This table gives calculated lattice parameter a and Fermi velocity of 11 crystals with the zinc-blende structure. The calculations were done with PBE+D3(BJ) in VASP.

```
crystal	a (Å)	mean Fermi velocity (×10⁵ m/s)
MoN	4.6177	3.944
CuSe	5.4261	5.340
LuS	5.9044	6.030
ScSe	5.9772	4.138
GaSe	6.1007	4.108
BiP	6.4258	5.407
InSe	6.5039	4.791
LuTe	6.6438	5.082
BiSe	6.7063	6.268
BiTe	7.1268	6.167
BiI	7.4337	3.505
```

Knowing the lattice parameter a of a crystal in this table says little about its Fermi velocity. BiSe and BiI mark the two ends of the range in Fermi velocity, with 6.268 ×10⁵ m/s and 3.505 ×10⁵ m/s.